Each of the 6 crystals that contain iron in this table comes with its net spin moment per atom, degree of spin polarisation near the Fermi level and density of states near the Fermi level, as calculated with BLYP in VASP 6.6.1. The structures themselves were not relaxed in these calculations. That step had been done earlier with r2SCAN.

| crystal | structure | net moment per atom (μB) | degree of spin polarisation (%) | DOS within 0.2 eV of the Fermi level (states/eV per atom) |
|---|---|---|---|---|
| BaHfFe2O6 | P4/mmm | 0.5 | 68.0 | 0.650 |
| BaZrFe2O6 | P4/mmm | 0.5 | 68.0 | 0.641 |
| Fe2NiPt5 | I4/mmm | 1.1 | 52.9 | 1.103 |
| Fe2CoPt5 | I4/mmm | 1.2 | 42.4 | 0.885 |
| Fe2PdPt5 | I4/mmm | 1.1 | 41.7 | 1.198 |
| MnFe2Pt5 | I4/mmm | 1.4 | 24.6 | 0.929 |

The degree of spin polarisation near the Fermi level generally moves against the net spin moment per atom. Crystals with a larger net spin moment per atom mostly show a lower degree of spin polarisation near the Fermi level, even if not all of them do. Fe2CoPt5 and Fe2PdPt5 go against this trend. Fe2CoPt5 has the larger net spin moment per atom (1.2 μB against 1.1 μB), yet its degree of spin polarisation near the Fermi level is higher, at 42.4 % against 41.7 %.